This table covers 18 crystals of two elements. Its columns give the transverse speed of sound and heat capacity at 300 K, computed with PET-OMAD-S using UPET 0.3.1.

| crystal | structure | transverse speed of sound (km/s) | isobaric heat capacity at 300 K (J/(K·mol of atoms)) |
|---|---|---|---|
| TiMo3 | Cmmm | 2.73 | 23 |
| Mg3Sb2 | P-3m1 | 2.17 | 24 |
| CrW | CsCl type | 2.76 | 23 |
| BaSi2 | P4_332 | 2.77 | 23 |
| BeCu | CsCl type | 3.27 | 21 |
| WSi2 | I4/mmm | 4.12 | 22 |
| PtIr | P4/mmm | 2.55 | 24 |
| ScAs | rock salt | 3.20 | 24 |
| RuP4 | P2_1/c | 4.43 | 20 |
| Mg3As2 | C2/m | 2.64 | 24 |
| LiAl | Fd-3m | 4.25 | 22 |
| ScRh3 | Cu3Au type | 2.85 | 24 |
| Cu2Pt | Immm | 1.86 | 25 |
| LiBr | rock salt | 2.29 | 25 |
| SrCd | CsCl type | 1.80 | 25 |
| TiSi2 | Fddd | 4.94 | 22 |
| Si7Sn | P-43m | 3.69 | 21 |
| Al3Ag | I4/mmm | 2.34 | 25 |

In the table, TiSi2 has the highest transverse speed of sound. That value is 4.94 km/s. At the other end sits SrCd, with 1.80 km/s. The transverse speed of sound and the heat capacity at 300 K tend to go opposite ways. A higher transverse speed of sound usually comes with a lower heat capacity at 300 K. There can be exceptions. Not every pair follows this. For ScAs, the transverse speed of sound is 3.20 km/s, above the 2.73 km/s of TiMo3. But the heat capacity at 300 K of ScAs is 24 J/(K·mol of atoms), which is higher than the 23 J/(K·mol of atoms) of TiMo3. Take the 4 crystals that contain silicon as one group. Their transverse speed of sound averages 3.88 km/s. Everything else averages 2.80 km/s.